# Computed volume per atom and density of selected crystals that contain scandium

The table lists the volume per atom and density of 12 crystals that contain scandium, calculated with PET-OMAD-S in UPET 0.3.1. The mean atomic mass is not a calculated result. It follows from the formula.

<table>
<tr><th>crystal</th><th>structure</th><th>volume per atom (Å³)</th><th>mean atomic mass (u)</th><th>density (g/cm³)</th></tr>
<tr><td>ScInN2</td><td>P-3m1</td><td>11.8</td><td>46.9</td><td>6.6</td></tr>
<tr><td>ScAlIn2O6</td><td>R3</td><td>11.2</td><td>39.8</td><td>5.9</td></tr>
<tr><td>ScBN2</td><td>P4/mmm</td><td>9.1</td><td>20.9</td><td>3.8</td></tr>
<tr><td>ScTaC2</td><td>P4/mmm</td><td>11.3</td><td>62.5</td><td>9.2</td></tr>
<tr><td>ScTaPb2S6</td><td>C2/m</td><td>22.2</td><td>83.3</td><td>6.2</td></tr>
<tr><td>Sc2GaInN4</td><td>Pmmm</td><td>11.1</td><td>41.3</td><td>6.2</td></tr>
<tr><td>LaSc3Si4Ge4</td><td>C222</td><td>19.1</td><td>56.4</td><td>4.9</td></tr>
<tr><td>YScGa2N4</td><td>Cm</td><td>11.4</td><td>41.2</td><td>6.0</td></tr>
<tr><td>Sc5In2N7</td><td>C2/m</td><td>11.5</td><td>39.5</td><td>5.7</td></tr>
<tr><td>ScNbSi2Te8</td><td>Cm</td><td>27.0</td><td>101.2</td><td>6.2</td></tr>
<tr><td>MgSc2AlAg4</td><td>P4/nmm</td><td>17.8</td><td>71.6</td><td>6.7</td></tr>
<tr><td>Sc3ZnC</td><td>Pm-3m</td><td>17.6</td><td>42.5</td><td>4.0</td></tr>
</table>

ScBN2 sits at the bottom in volume per atom with 9.1 Å³. ScNbSi2Te8 sits at the top with 27.0 Å³. In most cases, the volume per atom is larger where the mean atomic mass is higher. Compare ScTaC2 and Sc3ZnC: mean atomic mass 62.5 u against 42.5 u, volume per atom 11.3 Å³ against 17.6 Å³. Despite the higher mean atomic mass, ScTaC2 has the smaller volume per atom.